Using PET-MAD-S 1.6 in UPET 0.3.1, the volume per atom and density were calculated for 9 crystals that contain fluorine, and these values make up the table below. The mean atomic mass in the table is not a result of the calculations, since it follows directly from the chemical formula.

```
crystal            volume per atom (Å³)  mean atomic mass (u)  density (g/cm³)
LaYCF (R3m)                      18.081                    65              5.9
Ga2In2As3F3 (R3)                 22.211                    65              4.9
NaBiF6 (R-3)                     15.527                    43              4.6
Cs2ScInF6 (Fm-3m)                20.273                    54              4.4
RbAlF4 (P4/mbm)                  13.719                    31              3.8
RbClF2 (R-3m)                    19.013                    40              3.5
RbNaF2 (P4/mmm)                  18.589                    37              3.3
KNa2BiF6 (Fm-3m)                 20.730                    41              3.3
Na2BrF (P4/mmm)                  20.545                    36              2.9
```

In most cases, the crystals with a higher density are also the ones whose mean atomic mass is higher, so the two properties tend to rise together. One exception can be seen when comparing RbAlF4 with KNa2BiF6. Although RbAlF4 has the higher density (3.8 g/cm³ against 3.3 g/cm³), its mean atomic mass of 31 u is lower than that of KNa2BiF6, which is 41 u.

Density is the mean atomic mass divided by the volume per atom, so heavier atoms can be offset by a larger volume. This is what happens for KNa2BiF6: its volume per atom is 20.730 Å³, compared with 13.719 Å³ for RbAlF4, which makes it the less dense of the two even though its atoms are heavier. The mean density of the other crystals is 4.5 g/cm³, while the 4 that contain sodium reach a mean of 3.5 g/cm³.